The table lists formation energy, minimum optical phonon frequency and maximum zone-centre phonon frequency without LO shift for 8 crystals that contain niobium, all calculated at the PET-OMAD-S level with UPET.

```
crystal      structure  formation energy (eV/atom)  min. optical phonon at Γ (cm⁻¹)  max. phonon at Γ, no LO shift (cm⁻¹)
NbW3        Cu3Au type                        0.50                            80.55                                238.10
Ta2Nb2AsN3          C2                       −0.78                           122.45                                523.39
NbVMo2            P2/m                       −0.06                           174.75                                261.98
TaNbSi            Fmmm                       −0.61                            89.99                                381.12
NbC           P6_3/mmc                       −0.55                           198.96                                624.45
Ta2Nb3As5         R-3m                       −0.19                           −42.43                                284.90
Sc5Nb             Pmm2                        0.07                            79.01                                227.52
Ta5Nb             Pmm2                        0.23                          −161.01                                185.45
```

The formation energy ranges from −0.78 eV/atom for Ta2Nb2AsN3 to 0.50 eV/atom for NbW3. Broadly, where the maximum zone-centre phonon frequency without LO shift is higher, the formation energy is lower. NbW3 and Sc5Nb go against this: NbW3 has the higher maximum zone-centre phonon frequency without LO shift (238.10 cm⁻¹ against 227.52 cm⁻¹), yet its formation energy is higher, 0.50 eV/atom against 0.07 eV/atom.

Reading the phonon frequencies, a minus sign marks an imaginary mode, and an imaginary mode means the structure is unstable in this form.